Crystals with the bcc structure and their calculated lattice parameter a, Drude plasma energy, density and product of resistivity and mean free path

I ran PBEsol calculations in the unnamed code for 9 crystals with the bcc structure, and the table gives the resulting lattice parameter a, Drude plasma energy, density and product of resistivity and mean free path.

| crystal | a (Å) | Drude plasma energy (eV) | density (g/cm³) | resistivity × mean free path (×10⁻¹⁶ Ω m²) |
|---|---|---|---|---|
| Rh | 3.03 | 8.171 | 12.295 | 3.8 |
| Re | 3.09 | 11.054 | 21.051 | 3.5 |
| Ti | 3.21 | 6.164 | 4.808 | 4.6 |
| Hf | 3.49 | 6.701 | 13.956 | 5.3 |
| Zr | 3.52 | 6.647 | 6.950 | 5.6 |
| Sn | 3.73 | 11.642 | 7.575 | 5.7 |
| Y | 3.97 | 4.490 | 4.709 | 8.0 |
| Ca | 4.32 | 3.230 | 1.648 | 15.2 |
| Rb | 5.56 | 3.798 | 1.647 | 24.9 |

- Ca shows the lowest Drude plasma energy (3.230 eV), and Sn the highest (11.642 eV).
- The density and the Drude plasma energy broadly rise together. Crystals with a higher density mostly also have a higher Drude plasma energy.
- This does not hold for Hf and Sn. Although the density of Hf is higher (13.956 g/cm³ compared with 7.575 g/cm³), its Drude plasma energy is lower (6.701 eV compared with 11.642 eV).